Calculations with PET-OMAD-S in UPET supply the substitution energy, distance to the site's neighbours and change in volume per atom of the 9 point defects in crystals that contain tin gathered in the following table.

| crystal | crystal structure | defect | substitution energy (eV) | mean distance to neighbours (Å) | change in volume (%) |
|---|---|---|---|---|---|
| Ge3Sn3N8 | Imm2 | Bi-doped, cell of 28 atoms | 1.9 | 2.20 | 4.2 |
| Si7SnC8 | F-43m | Sb-doped, cell of 32 atoms | 2.9 | 2.10 | 2.5 |
| MgCu4Sn | F-43m | Zn-doped, cell of 24 atoms | −0.2 | 2.46 | 0.8 |
| Au5Sn | R32 | Na-doped, cell of 24 atoms | −0.5 | 2.95 | 0.5 |
| Ge3Sn | P3m1 | As-doped, cell of 36 atoms | −0.1 | 2.61 | 0.3 |
| Ge7Sn | R3m | Ga-doped, cell of 32 atoms | −0.1 | 2.44 | −0.3 |
| SnSb | rock salt | As-doped, cell of 32 atoms | 0.3 | 2.96 | −0.6 |
| Sn3PbTe4 | Pm-3m | Sb-doped, cell of 32 atoms | 0.7 | 3.09 | −0.7 |
| IrSnSe | P2_1/c | As-doped, cell of 36 atoms | 0.3 | 2.58 | −0.9 |

In general, a larger distance to the site's neighbours goes with a smaller change in volume per atom, though not in every case. For Na-doped Au5Sn, the distance to the site's neighbours of 2.95 Å exceeds the 2.44 Å of Ga-doped Ge7Sn, yet its change in volume per atom is larger, 0.5 % against −0.3 %, contrary to the trend. Of the crystals listed, Bi-doped Ge3Sn3N8 has the largest change in volume per atom, 4.2 %, and As-doped IrSnSe the smallest, −0.9 %.